Calculated densities of states near the Fermi level of crystals that contain tantalum

Below are 9 crystals that contain tantalum. The densities of states near the Fermi level shown for them are SCAN results from VASP 6.6.1. One point on the geometry. The structures come from an earlier relaxation with r2SCAN. The mean atomic mass needs no calculation of this kind. You can read it off the formula.

```
crystal,structure,mean atomic mass (u),DOS within 0.2 eV of the Fermi level (states/eV per atom)
TaAlW4Mo2,P4/mmm,142,0.74
Ta3Mo4,C2/m,132,0.46
Ti2TaAlW4,P4/mmm,130,1.10
Ta3Cu4,I4/mmm,114,0.69
TaNbRu6,P4/mmm,110,1.11
Ta2WMoP4,Pmm2,96,0.43
ZrHfTa2Si4,Pmm2,93,0.40
TaSi2,Fddd,79,0.25
TaNb3C2N2,I4/mmm,64,0.40
```

The mean atomic mass and the density of states near the Fermi level tend to move together. A higher mean atomic mass usually comes with a higher density of states near the Fermi level. There can be exceptions. Not every pair follows this. For Ta3Mo4, the mean atomic mass is 132 u, above the 110 u of TaNbRu6. But the density of states near the Fermi level of Ta3Mo4 is 0.46 states/eV per atom, which is lower than the 1.11 states/eV per atom of TaNbRu6. In the table, TaNbRu6 has the highest density of states near the Fermi level. That value is 1.11 states/eV per atom. At the other end sits TaSi2, with 0.25 states/eV per atom. Compare Ta3Mo4 and Ti2TaAlW4. Their mean atomic mass is nearly the same, 132 u and 130 u. Their density of states near the Fermi level is clearly different, 0.46 states/eV per atom and 1.10 states/eV per atom.